### Density and volume per atom of crystals of space group Pbcm: calculated values

Calculations with PBE in the unnamed plane-wave code were made for 6 crystals of space group Pbcm, and the density and volume per atom obtained from them are listed below. The mean atomic mass was derived from the formula of each crystal rather than from the calculations. The volumes from PBE were expected to be slightly larger than measured, and the densities correspondingly slightly smaller.

```
crystal  density (g/cm³)  volume per atom (Å³)  mean atomic mass (u)
Cs                  1.77                124.85                   133
P                   2.31                 22.23                    31
Si                  2.76                 16.90                    28
AsO                 4.05                 18.64                    45
ZrO2                5.99                 11.39                    41
W                  18.40                 16.59                   184
```

Where the density was higher, the volume per atom was mostly smaller. An exception was found in AsO and Si. Although the density was higher for AsO (4.05 g/cm³) than for Si (2.76 g/cm³), the volume per atom of AsO was larger: 18.64 Å³ against 16.90 Å³. The larger volume per atom of AsO did not make it the less dense crystal. Its atoms had a mean mass of 45 u, while those of Si had 28 u, and this difference in mass more than made up for the difference in volume. The density ranged from 1.77 g/cm³ for Cs to 18.40 g/cm³ for W.